Listed below are the electron affinity, mean nearest-neighbour distance, ionisation energy and minimum direct gap of 7 sheets that contain oxygen, as calculated with PBE+D3(BJ) in VASP 6.6.1.

| crystal | form | electron affinity (eV) | mean nearest-neighbour distance (Å) | ionisation energy (eV) | minimum direct gap (eV) |
|---|---|---|---|---|---|
| LiIO4 | 2 layers | 6.41 | 1.84 | 8.384 | 1.97 |
| SbBrO | single layer | 4.94 | 2.55 | 6.712 | 2.75 |
| Li4I2O | 2 layers | 1.45 | 2.18 | 5.986 | 4.61 |
| SnO | 5 layers | 4.01 | 2.24 | 4.143 | 1.76 |
| CdI2O6 | 2 layers | 2.99 | 1.90 | 6.252 | 3.29 |
| SnPbO2 | 2 layers | 3.58 | 2.28 | 5.256 | 2.24 |
| PtO2 | parallel, O over a deeper O | 5.45 | 2.05 | 6.957 | 2.02 |

- Crystals with a larger electron affinity tend to have a higher ionisation energy as well.
- The tendency does not hold for SnO and Li4I2O. With an electron affinity of 4.01 eV, SnO exceeds Li4I2O (1.45 eV), but its ionisation energy, 4.143 eV, is lower than that of Li4I2O, 5.986 eV.
- The ionisation energy is highest for LiIO4 (8.384 eV) and lowest for SnO (4.143 eV).